## Electronic permittivity, band gap and static permittivity of crystals of two elements: calculated values

The table lists the electronic permittivity, band gap and static permittivity of 8 crystals of two elements, which I calculated with r2SCAN+D3(BJ)-ATM in the unnamed code.

```
crystal            electronic relative permittivity  band gap (eV)  static relative permittivity
TiO2 (Fd-3m)                                  2.983            3.8                             7
MgSe (rock salt)                              5.756            2.5                            16
Si3N4 (P31c)                                  4.010            5.4                             8
MgS (rock salt)                               4.902            3.5                            14
LaCl3 (P6_3/m)                                3.583            4.4                             9
AlP (zinc blende)                             7.316            1.9                             9
CaSe (rock salt)                              5.114            2.5                            11
AlP (wurtzite)                                7.373            2.3                            10
```

The band gap and the electronic permittivity tend to run against each other: a larger band gap mostly comes with a lower electronic permittivity. Compared with TiO2, Si3N4 has a larger band gap (5.4 eV against 3.8 eV) and still an electronic permittivity that is higher (4.010 against 2.983). Of all entries, Si3N4 shows the largest band gap, at 5.4 eV, while the smallest band gap belongs to AlP (zinc blende), at 1.9 eV.